The band gap and effective hole mass of 11 crystals of three elements are tabulated below. I obtained them from calculations with LAK, carried out in VASP. Before these calculations, all structures had been relaxed with r2SCAN+rVV10. The column with the mean atomic mass comes from the formula alone.

```
crystal   structure  band gap (eV)  mean atomic mass (u)  hole mass (mₑ)
PbBi2Te4       R-3m           0.97                162.22           0.183
WMoTe4        P-6m2           0.94                131.70           0.523
GeSb2Se4        R3m           0.31                 90.29           0.748
PbHCl2       P2_1/c           1.10                 69.78           1.221
GeSeS        P6_3mc           0.41                 61.22           0.589
SnHCl2       P2_1/c           3.93                 47.65           2.154
AlGa2N3        Fmm2           1.91                 34.74           1.012
InB2N3         Fmm2           2.68                 29.74           1.092
GaBN2          Amm2           3.31                 27.14           1.934
GaB2N3         Fmm2           3.52                 22.23           1.122
ScB2N3         Fmm2           1.37                 18.10           1.185
```

Effective hole mass and band gap broadly move together. Most crystals with a larger effective hole mass also have a larger band gap. An example against the trend: GeSb2Se4 has a larger effective hole mass than PbBi2Te4, 0.748 mₑ compared with 0.183 mₑ, and still a smaller band gap, 0.31 eV compared with 0.97 eV.

The same happens with PbHCl2 and InB2N3. Although PbHCl2 has the larger effective hole mass (1.221 mₑ versus 1.092 mₑ), its band gap is smaller: 1.10 eV against 2.68 eV for InB2N3. Mean band gap: 2.91 eV for the 3 crystals that contain gallium, 1.46 eV for the others. SnHCl2 has the largest band gap in the table, at 3.93 eV, and GeSb2Se4 the smallest band gap, at 0.31 eV.